### Computed density and maximum zone-centre phonon frequency without LO shift of crystals that contain platinum

The table that follows gives calculated values of density and maximum zone-centre phonon frequency without LO shift for 8 crystals that contain platinum. All calculations were run in LAMMPS 22 Jul 2025 with EAM.

| crystal | density (g/cm³) | max. phonon at Γ, no LO shift (cm⁻¹) |
|---|---|---|
| Al7Pt (Fm-3m) | 5.07 | 331.26 |
| Fe4Co3Pt (Im-3m) | 10.83 | 322.18 |
| Fe5Co6Pt (Pmmm) | 10.07 | 320.13 |
| Fe4Co5Pt (Cmmm) | 10.25 | 319.45 |
| Al3Pt2 (P-3m1) | 9.54 | 312.83 |
| FeCo2Pt (Cm) | 12.95 | 288.44 |
| FePd6Pt (P4/mmm) | 12.90 | 222.38 |
| Pd5Pt3 (Cmm2) | 15.81 | 217.82 |

Where the density is higher, the maximum zone-centre phonon frequency without LO shift is usually lower. Counter to this trend, the density of Fe4Co3Pt (10.83 g/cm³) is higher than that of Al3Pt2 (9.54 g/cm³), and yet the maximum zone-centre phonon frequency without LO shift of Fe4Co3Pt (322.18 cm⁻¹) is higher than that of Al3Pt2 (312.83 cm⁻¹). Between FeCo2Pt and FePd6Pt, the density hardly differs (12.95 g/cm³ compared with 12.90 g/cm³), while the maximum zone-centre phonon frequency without LO shift differs markedly (288.44 cm⁻¹ compared with 222.38 cm⁻¹). A mean maximum zone-centre phonon frequency without LO shift of 312.55 cm⁻¹ holds for the 4 crystals that contain cobalt, and one of 271.07 cm⁻¹ for all other entries.